Table of defect formation energy and gap between filled and empty levels for point defects in crystals that contain silicon

The defect formation energy and gap between filled and empty levels shown for these 19 point defects in crystals that contain silicon come from PBEsol calculations run in VASP 6.6.1.

```
crystal,crystal structure,defect,defect formation energy (eV),gap between filled and empty levels (eV)
ZrSiTe,P4/nmm,"B interstitial, cell of 25 atoms",2.167,0.00
SiCO4,P2,"Si vacancy (site 2 of 2), cell of 35 atoms",14.546,0.28
Si5Ge,Cm,"Si vacancy (site 4 of 10), cell of 35 atoms",3.336,0.00
WMo2Si6,C222,"W-on-Mo antisite, cell of 36 atoms",0.587,0.00
SiGe2Sn,I-42d,"Ge-on-Sn antisite, −3% biaxial strain in the (001) plane, cell of 32 atoms",-0.078,0.05
Si3Ge3N8,P-6,"N vacancy (next to 3 Ge), cell of 27 atoms",3.131,0.00
SiC,P3m1,"C vacancy (site 5 of 5), cell of 39 atoms",3.879,0.15
GeSiC2,P6_3mc,"O interstitial, cell of 33 atoms",0.752,1.70
Si14GePb,P-42m,"Ge interstitial, cell of 33 atoms",2.133,0.00
Si3Ge,Imm2,"Si vacancy (next to 1 Ge and 3 Si), +1% biaxial strain in the (010) plane, cell of 31 atoms",2.381,0.02
Si3Ge7,R3m,"Ge-on-Si antisite (site 2 of 3), cell of 30 atoms",-0.064,0.30
SiGe2,P3m1,"Si vacancy (site 2 of 2), +4.5% biaxial strain in the (0001) plane, cell of 23 atoms",2.459,0.00
Si7Sn,P-43m,"Sn vacancy, cell of 63 atoms",2.933,0.00
MgSiN2,Pna2_1,"Mg interstitial, cell of 33 atoms",7.271,0.85
SiGe,Cm,"Si vacancy (site 5 of 5), cell of 29 atoms",2.792,0.00
Si3SnC4,P3m1,"Si-on-C antisite (site 3 of 4), −1.5% biaxial strain in the (0001) plane, cell of 32 atoms",3.924,0.15
Si5Sn,I-4m2,"Si-on-Sn antisite, cell of 30 atoms",0.097,0.33
Si,C2/m,"Li interstitial, cell of 33 atoms",-0.295,0.00
Co3IrSi4,R3,"Si-on-Co antisite, cell of 32 atoms",3.628,0.00
```

Of the crystals listed, the Si vacancy in SiCO4 has the highest defect formation energy, at 14.546 eV, and the Li interstitial in Si the lowest, at -0.295 eV. Across these crystals, the defect formation energy gives no clear guide to the gap between filled and empty levels. Energies are for neutral defects and refer to the pure elements as the source and sink of atoms.